### Calculated values of volume per atom and net spin moment per atom outside the frozen 4f shells for crystals of space group P6_3/mcm

The following table collects the calculated volume per atom and net spin moment per atom outside the frozen 4f shells of 11 crystals of space group P6_3/mcm. The calculations were carried out in VASP 6.6.1 at the PBE level. The mean atomic mass is determined by the formula alone and requires no calculation.

```
crystal,mean atomic mass (u),volume per atom (Å³),"net moment per atom, without frozen 4f (μB)"
Sm3Dy2Mn3C,105.9,23.6,1.05
Er5Co3B,113.8,19.7,0.15
Sm3VSb5,123.4,26.1,0.14
Er5CoSn3,139.0,25.4,0.03
Ho2Hf3CrSb3,142.5,22.2,0.00
Dy5NiPb3,165.9,27.1,0.00
Ho5NiPb3,167.2,26.7,0.00
Ho5CoPb3,167.2,26.7,0.01
Er5NiPb3,168.5,26.4,0.00
Nd3MnBi5,170.3,29.3,0.38
Tb3MnBi5,175.2,27.9,0.37
```

The volume per atom ranges from 19.7 Å³ for Er5Co3B to 29.3 Å³ for Nd3MnBi5. A larger volume per atom goes, as a rule, with a higher mean atomic mass.

A counterexample is provided by Dy5NiPb3 and Er5NiPb3. The volume per atom is 27.1 Å³ for Dy5NiPb3 and 26.4 Å³ for Er5NiPb3, so that of Dy5NiPb3 is larger. The mean atomic mass is 165.9 u for Dy5NiPb3 and 168.5 u for Er5NiPb3, so that of Dy5NiPb3 is lower. A mean volume per atom of 23.8 Å³ is found for the 3 crystals that contain erbium, and one of 26.2 Å³ for the rest.